Table of band gaps for crystals of space group C2/m

The following table gives the band gaps for 8 crystals of space group C2/m. The values are results of B3LYP calculations run in VASP 6.6.1. The crystal structures had been relaxed with r2SCAN beforehand. Unlike the other columns, the mean atomic mass is derived from the formula alone and not from the calculations.

```
crystal,mean atomic mass (u),band gap (eV)
Sc2Si2O7,23.46,6.54
V2ZnO6,29.25,3.92
V2Mn2O7,29.43,1.77
Sc2Ge2O7,31.56,6.62
Sc2Sn2O7,39.94,4.85
Ge8Se5S3,67.00,0.25
Ge3SnSe4,81.56,0.21
KAg3Se2,86.77,1.17
```

The crystals Sc2Ge2O7 and Ge3SnSe4 mark the two ends of the range in band gap, with 6.62 eV and 0.21 eV, respectively. In general, the mean atomic mass is lower where the band gap is larger. Against this tendency, Sc2Ge2O7 has a larger band gap than V2ZnO6 (6.62 eV and 3.92 eV) but a higher mean atomic mass (31.56 u and 29.25 u). Another case of this kind concerns Sc2Sn2O7 and V2Mn2O7. The band gap of Sc2Sn2O7, at 4.85 eV, is larger than the 1.77 eV found for V2Mn2O7. Nevertheless, its mean atomic mass is higher, with 39.94 u compared with 29.43 u.